Data for point defects in crystals that contain germanium: distance to the site's neighbours and change in volume per atom

The table below lists the distance to the site's neighbours and change in volume per atom of 13 point defects in crystals that contain germanium, as calculated with PBEsol in the unnamed code.

| crystal | crystal structure | defect | mean distance to neighbours (Å) | change in volume (%) |
|---|---|---|---|---|
| Si5GeN8 | Pm | 10% Ga | 1.86 | 2.286 |
| Ti3WSi2Ge2 | Pm | As-doped, cell of 32 atoms | 2.82 | 0.618 |
| Pd4SiGe3 | P2_1/m | 12.5% Au | 2.78 | 1.978 |
| Mg2Ge | antifluorite | Cu-doped, cell of 48 atoms | 2.70 | -0.994 |
| Ge3C | R3m | 2.78% P | 1.87 | -0.396 |
| GeSn | wurtzite | Sb-doped, cell of 36 atoms | 2.84 | 1.563 |
| Si7Ge | Pm | B-doped, cell of 32 atoms | 2.07 | -2.929 |
| SiGe3 | P3m1 | Sb-doped, cell of 48 atoms | 2.63 | 1.425 |
| Si12Ge3Sn | Cm | Al-doped, cell of 48 atoms | 2.43 | 0.501 |
| W4Si5Ge3 | Cm | V-doped, cell of 36 atoms | 2.62 | -0.432 |
| ZrHfGe2O8 | I-4 | Si-doped, cell of 24 atoms | 1.67 | -1.449 |
| Zr6Co4Si5Ge | Cm | 16.7% V | 2.97 | -3.084 |
| Ac4LiHgGe2 | R-3m | 6.25% Ba | 3.39 | 0.313 |

The distance to the site's neighbours and the change in volume per atom do not appear to be related in any clear way here. The distance to the site's neighbours is nearly the same for Si5GeN8 with 10% Ga and Ge3C with 2.78% P, at 1.86 Å and 1.87 Å. Their change in volume per atom, however, is 2.286 % and -0.396 %. The smallest distance to the site's neighbours is obtained for Si-doped ZrHfGe2O8, with 1.67 Å, and the largest for Ac4LiHgGe2 with 6.25% Ba, with 3.39 Å.